Calculated density, minimum direct gap, effective electron mass and mean nearest-neighbour distance of crystals that contain phosphorus

Using LAK calculations run in VASP, the density, minimum direct gap, effective electron mass and mean nearest-neighbour distance were determined for 20 crystals that contain phosphorus. The results are shown below.

```
crystal      structure  density (g/cm³)  minimum direct gap (eV)  electron mass (mₑ)  mean nearest-neighbour distance (Å)
B2PN             P-4m2              3.1                      1.1               0.345                                1.749
Na2AsPH8O10         Pm              2.5                      5.0               0.574                                1.272
AlIn3P4             Pm              4.1                      1.9               0.154                                2.482
AlP           wurtzite              2.3                      3.3               0.337                                2.378
GaInP2           P-4m2              4.3                      1.6               0.122                                2.456
In3As2P          I-4m2              5.0                      0.6               0.041                                2.646
In5AsP4          I-4m2              4.7                      1.1               0.078                                2.601
CsZnP            P-6m2              4.3                      1.2               0.245                                2.869
GaInAsP          P-4m2              4.8                      1.0               0.074                                2.515
GaBP2            P-4m2              3.7                      1.3               0.272                                2.133
InP           wurtzite              4.5                      1.4               0.100                                2.588
GaIn2BP4            Pm              4.3                      0.8               0.226                                2.247
GaB2PN2           P3m1              4.2                      1.7               0.444                                1.662
Sr3P2O8           R-3m              4.5                      6.6               0.456                                1.764
AlB2PN2           P3m1              3.1                      2.0               0.422                                1.661
K5PS4Cl2          Amm2              2.0                      3.3               0.550                                2.653
Al2InAsP2         P3m1              3.6                      1.9               0.373                                2.449
BiPS4             Cmcm              3.7                      1.9               0.694                                2.135
In3BAs2P2         Pmm2              4.9                      0.5               0.089                                2.349
VPO5              C2/c              3.4                      1.5               1.052                                1.609
```

Among all entries, the largest minimum direct gap is found for Sr3P2O8 and the smallest minimum direct gap for In3BAs2P2, with values of 6.6 eV and 0.5 eV respectively. The minimum direct gap and the effective electron mass broadly rise together. Where the minimum direct gap is larger, the effective electron mass is usually larger too. Comparing AlP with VPO5 shows a departure from the tendency: AlP has the larger minimum direct gap (3.3 eV versus 1.5 eV) but the smaller effective electron mass (0.337 mₑ versus 1.052 mₑ). For the 3 crystals that contain oxygen, the minimum direct gap averages 4.4 eV. The remaining entries average 1.6 eV. Whether all of these crystals can be made is not something calculations of this kind can show, and some exist only on paper.